We calculated the density and volume per atom of 11 elemental crystals with SVWN5, using VASP. The values are collected below.

```
crystal  structure  density (g/cm³)  volume per atom (Å³)
C          diamond             3.61                  5.52
C         P6_3/mmc             3.61                  5.52
Ru             hcp            12.83                 13.08
Os             hcp            22.99                 13.74
Pd             fcc            12.53                 14.10
Re             hcp            21.56                 14.34
Al             fcc             2.82                 15.90
Ag             fcc            11.24                 15.94
Au             fcc            19.76                 16.55
Si         diamond             2.36                 19.79
Ge         diamond             5.43                 22.19
```

The density varies without a clear pattern when the crystals are ordered by volume per atom. Density in g/cm³ equals 1.6605 times the mean atomic mass in u, divided by the volume per atom in Å³. The density is highest for Os and lowest for Si, with values of 22.99 g/cm³ and 2.36 g/cm³. Al and Ag have nearly the same volume per atom (15.90 Å³ and 15.94 Å³) but clearly different densities (2.82 g/cm³ and 11.24 g/cm³).